**Crystals of space group R3m that contain tellurium compared by mean nearest-neighbour distance and formation energy**

Below are mean nearest-neighbour distance and formation energy of 16 crystals of space group R3m that contain tellurium, calculated with LDA using CP2K 2026.2. The mean atomic mass column is taken from the formula, not calculated.

\begin{tabular}{lrrr}
\hline
crystal & mean nearest-neighbour distance (Å) & formation energy (eV/atom) & mean atomic mass (u) \\
\hline
ZnSiGe2Te2 & 2.46 & 0.0418 & 82 \\
Ge2Sb2Te5 & 2.92 & -0.0792 & 114 \\
MnBiSbTe4 & 2.93 & -0.0956 & 128 \\
Sb3AsTe4Se2 & 2.90 & -0.0988 & 111 \\
GaSbTe3 & 2.89 & -0.1407 & 115 \\
GeBi2Te4 & 3.00 & -0.1474 & 143 \\
Sb2Te2S & 2.89 & -0.1539 & 106 \\
Zn4SnTe4Se & 2.66 & -0.2065 & 97 \\
MoTe2 & 2.71 & -0.2089 & 117 \\
InTe & 2.79 & -0.3181 & 121 \\
In2TeSe & 2.72 & -0.3896 & 109 \\
MoTeSe & 2.58 & -0.4170 & 101 \\
TiSn3Te4S4 & 2.59 & -0.4515 & 87 \\
Sc2Sb2Te3Se3 & 2.80 & -0.8641 & 95 \\
ScSbTe2S & 2.79 & -0.8725 & 91 \\
ZrTiTe2N & 2.46 & -1.2622 & 82 \\
\hline
\end{tabular}

The mean atomic mass and the mean nearest-neighbour distance tend to move together: higher mean atomic mass, larger mean nearest-neighbour distance. One exception is MoTe2. Its mean atomic mass is higher than that of Sb2Te2S (117 u vs 106 u), but its mean nearest-neighbour distance is smaller (2.71 Å vs 2.89 Å). Another exception is InTe against Sb3AsTe4Se2. The mean atomic mass of InTe is higher, 121 u against 111 u, but its mean nearest-neighbour distance of 2.79 Å is smaller than the 2.90 Å of Sb3AsTe4Se2.